The following Young's modulus, volume per atom and bulk modulus of 11 crystals that contain silicon were calculated with UPET at the PET-MAD-S 1.6+D3(BJ) level.

```
crystal,Young's modulus (GPa),volume per atom (Å³),bulk modulus (GPa)
Al2SiO5 (C2/c),387.06,8.372,247.9
Al2SiO5 (P-1),318.59,9.101,183.5
SiGe5N8 (F-43m),458.07,9.493,262.8
Si3Ge3N8 (C2),338.31,10.262,246.0
HfSiSn2O8 (Cmmm),312.11,10.947,233.0
Si3GeSn2N8 (Pm),192.12,12.348,151.2
SiSnC2 (R3m),294.25,13.051,175.6
Si2GePb3C6 (P31m),206.02,14.380,128.9
SiSe2 (CdI2 type),62.85,21.333,40.5
La6Ag2SiGeS14 (P3),80.50,22.616,65.3
ZrSiO4 (F-43m),50.33,23.098,106.5
```

The volume per atom of ZrSiO4, 23.098 Å³, is the largest volume per atom listed, while that of Al2SiO5 (C2/c), 8.372 Å³, is the smallest volume per atom. In general, the Young's modulus is lower where the volume per atom is larger. The tendency does not hold for SiGe5N8 and Al2SiO5 (C2/c). With a larger volume per atom (9.493 Å³ against 8.372 Å³), SiGe5N8 still has a higher Young's modulus (458.07 GPa against 387.06 GPa).